**A table of degree of spin polarisation near the Fermi level and density for crystals that contain iron**

Calculations with PBEsol in VASP 6.6.1 provide the degree of spin polarisation near the Fermi level and density of the 16 crystals that contain iron gathered in the table below.

```
crystal,structure,degree of spin polarisation (%),density (g/cm³)
Fe5Co4Pd,P4/m,70.0,9.0
MnFeSn4,I422,36.2,8.8
FeNiSb,half-Heusler,79.0,8.2
FeCoB2,P2_1/m,67.1,7.4
CrFeIr4Ge2,R-3m,0.8,15.3
FeCo4Ni3,P3m1,61.2,9.3
NaFeO2,R-3m,0.3,4.4
AlFeAs2O6,C2/m,61.9,5.1
Mn2FeSn,Ama2,26.7,9.0
FeRuO3,R3c,3.1,7.0
FeCo3,P2/m,57.2,9.1
HfFeCoNi,P4mm,65.3,11.2
TbLuFe4,F-43m,53.3,10.6
MnFe2BiO6,R3,88.3,6.9
Fe3Ni5,Pm,57.0,8.9
Fe5Co3Pt2,P4/mmm,56.4,11.8
```

As far as this set of crystals is concerned, the degree of spin polarisation near the Fermi level gives no clear indication of the density. Grouping the crystals shows a mean density of 5.8 g/cm³ for the 4 that contain oxygen, set against 9.9 g/cm³ for all the others.